## Mean nearest-neighbour distance and c-axis phonon-limited resistivity at 300 K calculated for crystals of two elements

Calculations with PBEsol in the unnamed code give the mean nearest-neighbour distance and c-axis phonon-limited resistivity at 300 K of the 7 crystals of two elements listed in the table below. The mean atomic mass needs no calculation of this kind, since the formula determines it.

```
crystal           mean atomic mass (u)  mean nearest-neighbour distance (Å)  c-axis phonon-limited resistivity at 300 K (μΩ cm)
Ti2Cu (I4/mmm)                      53                               2.6712                                               23.70
RhRu (P3m1)                        102                               2.6317                                               13.54
CuW (P4/mmm)                       124                               2.6199                                               23.05
Nb4Al3 (P6/mmm)                     65                               2.6136                                               38.08
Al5Pd (I4/mcm)                      40                               2.5985                                                8.20
Zr3C2 (R-3m)                        60                               2.2697                                               41.38
Ta2C (CdI2 type)                   125                               2.1777                                               12.96
```

The highest c-axis phonon-limited resistivity at 300 K in the table belongs to Zr3C2 (41.38 μΩ cm), the lowest to Al5Pd (8.20 μΩ cm). One looks in vain here for a clear link between the c-axis phonon-limited resistivity at 300 K and the mean nearest-neighbour distance.